In this experiment 11 crystals that contain magnesium were calculated with RPBE in Quantum ESPRESSO, and their band gaps are set out below. No relaxation was performed at this stage. The structures had already been relaxed with PBE. The mean atomic mass is fixed by the composition and is not an outcome of the calculations.

| crystal | structure | mean atomic mass (u) | band gap (eV) |
|---|---|---|---|
| Mg2ZnAg | Heusler | 55 | 0.000 |
| Mg3W2 | Fmmm | 88 | 0.000 |
| LaMgHg2 | Heusler | 141 | 0.000 |
| LiMgP | P-62m | 21 | 0.384 |
| MgRh2O4 | spinel | 42 | 1.167 |
| K2MgSnF6 | C2/m | 34 | 3.118 |
| MgCdW2O8 | P2 | 53 | 3.220 |
| Mg2Zr3O8 | P6_3mc | 35 | 4.130 |
| Sr4MgZnB4O12 | C2/m | 31 | 4.315 |
| MgSiO3 | C2/m | 20 | 4.579 |
| MgZnF4 | P-42_1m | 28 | 5.172 |

Averaged over the 5 crystals that contain oxygen, the band gap is 3.482 eV, against 1.446 eV for the others. The band gap and the mean atomic mass broadly run against each other: crystals whose band gap is larger mostly have a lower mean atomic mass. A departure from this is found for Mg2Zr3O8 and LiMgP. Although the band gap of Mg2Zr3O8 is larger (4.130 eV versus 0.384 eV), its mean atomic mass is higher (35 u versus 21 u).